**How point defects in crystals that contain germanium compare: defect formation energy and maximum shift of a host atom**

Below are calculated defect formation energy and maximum shift of a host atom for 13 point defects in crystals that contain germanium. The calculations used PET-OMat-S and ran in UPET 0.3.1.

```
crystal    crystal structure                                                              defect  defect formation energy (eV)  max. shift of a host atom (Å)
Ni8Ge                 I4/mmm                                    H interstitial, cell of 28 atoms                          −0.1                          0.037
SiGe7                   P3m1                   Si-on-Ge antisite (site 5 of 7), cell of 32 atoms                           0.0                          0.047
Ge2SiN4                   Cc                                    N interstitial, cell of 29 atoms                           3.7                          0.898
FeCu2GeS4              I-42m                                 Fe-on-Ge antisite, cell of 32 atoms                           0.4                          0.070
Si7Ge5                  P3m1                   Ge-on-Si antisite (site 4 of 7), cell of 48 atoms                          −0.1                          0.046
TiNiGe                  Pnma                                        Ni vacancy, cell of 23 atoms                           1.4                          0.184
Si14GePb               P-42m                                   Si interstitial, cell of 33 atoms                           2.8                          2.153
Si2GeSn                 Pmm2                                 Si-on-Ge antisite, cell of 32 atoms                           0.1                          0.045
GeSb4Te4               P-3m1                          Sb vacancy (3-fold site), cell of 35 atoms                           1.2                          0.342
GeSb2Te4                R-3m         Ge-on-Te antisite (next to 3 Sb and 3 Te), cell of 28 atoms                          −0.1                          0.229
GeO2                P4_2/mnm  O vacancy, −2% biaxial strain in the (001) plane, cell of 23 atoms                           2.1                          0.275
Nb3Ge                  Pm-3n                                    C interstitial, cell of 33 atoms                           1.4                          0.550
Si3Ge                   P2/m                                   Si interstitial, cell of 33 atoms                           3.7                          1.455
```

As a rule, the maximum shift of a host atom goes up with the defect formation energy. It is a tendency, not a law. Not every crystal fits. The Si-on-Ge antisite in Si2GeSn has a higher defect formation energy than the Ge-on-Te antisite in GeSb2Te4, 0.1 eV against −0.1 eV. Yet its maximum shift of a host atom is smaller, 0.045 Å against 0.229 Å. All defects here carry no charge. Their energies assume that atoms are exchanged with the pure elements.